Computed Debye temperature, elastic constant C11 and lattice parameter a across crystals with the cubic perovskite structure

Here we compare Debye temperature, elastic constant C11 and lattice parameter a for 10 crystals with the cubic perovskite structure. The values come from calculations with MACE-MPA-0, run in MACE 0.3.16.

| crystal | elastic Debye temperature (K) | C11 (GPa) | a (Å) |
|---|---|---|---|
| CaTaO3 | 409.97 | 381 | 4.02 |
| CsGeBr3 | 181.70 | 50 | 5.63 |
| SrSiO3 | 793.49 | 304 | 3.69 |
| KMnF3 | 406.02 | 106 | 4.28 |
| CsHgCl3 | 164.45 | 45 | 5.41 |
| SrNbO3 | 513.60 | 338 | 4.08 |
| CsSnBr3 | 147.27 | 42 | 5.88 |
| BaRuO3 | 411.89 | 218 | 4.06 |
| BaTiSe3 | 222.62 | 79 | 5.06 |
| CsPbBr3 | 127.33 | 45 | 6.01 |

Elastic constant C11 spans from 42 GPa for CsSnBr3 to 381 GPa for CaTaO3. So CaTaO3 has the highest elastic constant C11 and CsSnBr3 the lowest elastic constant C11. There is a tendency here. Crystals with a higher elastic constant C11 mostly show a smaller lattice parameter a. Not every crystal fits. CaTaO3 has a higher elastic constant C11 than SrSiO3 (381 GPa against 304 GPa), but a larger lattice parameter a (4.02 Å against 3.69 Å).